The substitution energy and density of states near the Fermi level given here for 13 germanium-doped crystals are results of r2SCAN calculations run in VASP.

```
crystal    crystal structure                      defect  substitution energy (eV)  DOS within 0.4 eV of the Fermi level (states/eV per atom)
AlPt                   P2_13  Ge-doped, cell of 32 atoms                       1.7                                                       0.11
ZrCuSiAs              P4/nmm  Ge-doped, cell of 32 atoms                       0.7                                                       0.18
TaNb3Al12               P2/m  Ge-doped, cell of 32 atoms                       0.7                                                       0.19
NiSi                    Pmmn  Ge-doped, cell of 32 atoms                       0.7                                                       0.27
NbAlRu2              Heusler  Ge-doped, cell of 32 atoms                       1.3                                                       0.31
Al                       fcc  Ge-doped, cell of 36 atoms                       0.6                                                       0.36
AuSnSb                 P2_13  Ge-doped, cell of 24 atoms                       0.5                                                       0.38
Ta2GaC              P6_3/mmc  Ge-doped, cell of 32 atoms                       4.9                                                       0.38
Sc2AlSi2              P4/mbm  Ge-doped, cell of 30 atoms                       1.0                                                       0.40
Al3NiCuPt                R3m  Ge-doped, cell of 24 atoms                      -0.7                                                       0.41
CaAl2            cubic Laves  Ge-doped, cell of 24 atoms                      -0.2                                                       0.44
Rh2Bi           antifluorite  Ge-doped, cell of 24 atoms                      -1.3                                                       0.54
Hf3Si2                P4/mbm  Ge-doped, cell of 30 atoms                       0.2                                                       0.62
```

The values of density of states near the Fermi level span from 0.62 states/eV per atom for Ge-doped Hf3Si2 down to 0.11 states/eV per atom for Ge-doped AlPt. A higher density of states near the Fermi level mostly goes with a lower substitution energy in this table. Ge-doped Ta2GaC has a higher density of states near the Fermi level than Ge-doped ZrCuSiAs, 0.38 states/eV per atom against 0.18 states/eV per atom. Its substitution energy is nevertheless higher, 4.9 eV against 0.7 eV. The tendency likewise fails for Ge-doped Sc2AlSi2 and Ge-doped Al. With 0.40 states/eV per atom, Ge-doped Sc2AlSi2 exceeds Ge-doped Al (0.36 states/eV per atom) in density of states near the Fermi level, yet the substitution energy of Ge-doped Sc2AlSi2 (1.0 eV) is higher than that of Ge-doped Al (0.6 eV).